### Calculated change in volume per atom and distance to the site's neighbours for point defects in crystals that contain sulfur

Below are the change in volume per atom and distance to the site's neighbours of 9 point defects in crystals that contain sulfur. All values were calculated with PET-OMat-S+D3(BJ) using UPET.

```
crystal	crystal structure	defect	change in volume (%)	mean distance to neighbours (Å)
SnSeS	P3m1	8.33% P	-1.28	2.6007
GaInCu2S4	I-4	Mn-doped, cell of 32 atoms	1.20	2.3678
Cd2SeS	P3m1	25% As	1.22	2.6418
NiPS3	C2/m	Bi-doped, cell of 30 atoms	0.92	2.6948
Cd5Te2Se2S	R3m	6.67% In	0.52	2.7547
SiS2	CdI2 type	Nb-doped, cell of 27 atoms	1.82	2.4517
Sb2AsS2	C2/m	Te-doped, cell of 30 atoms	2.30	2.7972
WMoTe2S2	P-6m2	Al-doped, cell of 24 atoms	0.03	2.4450
Mo2SeS3	Pmm2	Sb-doped, cell of 24 atoms	1.11	2.7486
```

At the top end of the distance to the site's neighbours column is Te-doped Sb2AsS2 (2.7972 Å), and at the bottom end is Mn-doped GaInCu2S4 (2.3678 Å). As far as this table goes, the change in volume per atom and the distance to the site's neighbours look unrelated. If we take only the 4 crystals that contain selenium, their mean distance to the site's neighbours is 2.6864 Å, while the rest of the table averages 2.5513 Å.